### Calculated work function and density of states near the Fermi level for films that contain tungsten

We ran LDA calculations in GPAW for 10 films that contain tungsten. The table gives the resulting work function and density of states near the Fermi level for each of them. The atomic positions and cell shapes were relaxed with r2SCAN first.

| crystal | crystal structure | film | work function (eV) | DOS within 0.2 eV of the Fermi level (states/eV per atom) |
|---|---|---|---|---|
| WB2(10-10) | P6_3/mmc | 7.6 Å | 4.67 | 0.296 |
| YWO4(010) | Cmmm | 6.9 Å | 4.35 | 0.662 |
| WSi2(110) | I4/mmm | 11.3 Å | 4.58 | 0.486 |
| WGe2(101) | I4/mmm | 15.3 Å | 5.03 | 0.405 |
| W6Mo(110) | C2/m | 8.7 Å | 4.82 | 0.809 |
| W6C5(110) | C2/m | 13.1 Å | 4.61 | 0.407 |
| CoWP(001) | Pnma | 6.7 Å | 4.55 | 0.632 |
| VWSi4(110) | C2/m | 11.7 Å | 5.13 | 0.499 |
| VW3(010) | Cmmm | 11.1 Å | 5.05 | 0.789 |
| WSiC2(11-20) | R3m | 9.3 Å | 4.87 | 0.402 |

The density of states near the Fermi level is highest for W6Mo(110) (0.809 states/eV per atom) and lowest for WB2(10-10) (0.296 states/eV per atom). For these crystals, the work function and the density of states near the Fermi level appear to be unrelated.